For 10 copper-doped crystals, the table lists maximum gap near the Fermi level, maximum atomic spin moment and change in volume per atom. These are calculated values, obtained with r2SCAN+rVV10 in the unnamed code.

```
crystal     crystal structure                      defect  max. gap near the Fermi level (eV)  max. spin moment of an atom (μB)  change in volume (%)
SnS2                CdI2 type  Cu-doped, cell of 27 atoms                               0.790                               0.3                 -2.76
HgCN2                  P2_1/c  Cu-doped, cell of 32 atoms                               1.200                               0.6                 -3.25
SnPb3O4                  I4mm  Cu-doped, cell of 32 atoms                               1.153                               0.6                 -0.53
Mg3Zn2CdO6               P31m  Cu-doped, cell of 36 atoms                               0.658                               0.6                 -0.11
TiZnO3                    R3c  Cu-doped, cell of 40 atoms                               1.318                               0.7                 -0.08
ZnMoO4                   P2/c  Cu-doped, cell of 24 atoms                               0.699                               0.7                 -0.23
Ge3N4                  P6_3/m  Cu-doped, cell of 42 atoms                               1.822                               0.9                  0.59
Nb2O5                    C2/c  Cu-doped, cell of 42 atoms                               1.691                               1.1                 -0.51
NiMoO4                   P2/c  Cu-doped, cell of 24 atoms                               0.579                               1.6                  0.47
Ta2NiO6              P4_2/mnm  Cu-doped, cell of 36 atoms                               0.930                               1.7                  0.23
```

In most cases a larger change in volume per atom goes with a larger maximum atomic spin moment, although there are exceptions. Cu-doped TiZnO3 goes against this: its change in volume per atom is larger than that of Cu-doped Nb2O5 (-0.08 % against -0.51 %), yet its maximum atomic spin moment is smaller (0.7 μB against 1.1 μB). Likewise, Cu-doped Ge3N4 has a change in volume per atom of 0.59 % and Cu-doped Ta2NiO6 one of 0.23 %, so the change in volume per atom of Cu-doped Ge3N4 is larger. Even so, the maximum atomic spin moment of Cu-doped Ge3N4 (0.9 μB) is smaller than that of Cu-doped Ta2NiO6 (1.7 μB).